### Tabulated minimum direct gap and mean nearest-neighbour distance of crystals that contain gold

The table below lists the minimum direct gap and mean nearest-neighbour distance of 9 crystals that contain gold, calculated with PW91 in SIESTA.

```
crystal,structure,minimum direct gap (eV),mean nearest-neighbour distance (Å)
Li2Al3AuO6,C2/m,2.8,1.902
CaAu2O4,I4_1/a,1.5,2.106
Au2O3,Fdd2,0.9,2.022
BaAu2O4,I4_1/a,1.4,2.147
RbAuSe,Cmcm,2.0,2.822
YTi2AuO6,Pmn2_1,1.4,1.963
Au2PbO4,I4_1/a,0.6,2.135
ScAuO2,R-3m,2.2,2.091
SrAu2O4,I4_1/a,1.4,2.127
```

Knowing the mean nearest-neighbour distance of a crystal in this table gives no clear indication of its minimum direct gap. Although the mean nearest-neighbour distance of CaAu2O4 (2.106 Å) is close to that of Au2PbO4 (2.135 Å), their minimum direct gap differs clearly: 1.5 eV against 0.6 eV.

Among these crystals, RbAuSe has the largest mean nearest-neighbour distance, at 2.822 Å, and Li2Al3AuO6 the smallest, at 1.902 Å. When one element is exchanged for the next member further down its group, as in CaAu2O4 2.106 Å, SrAu2O4 2.127 Å, BaAu2O4 2.147 Å, the mean nearest-neighbour distance grows each time.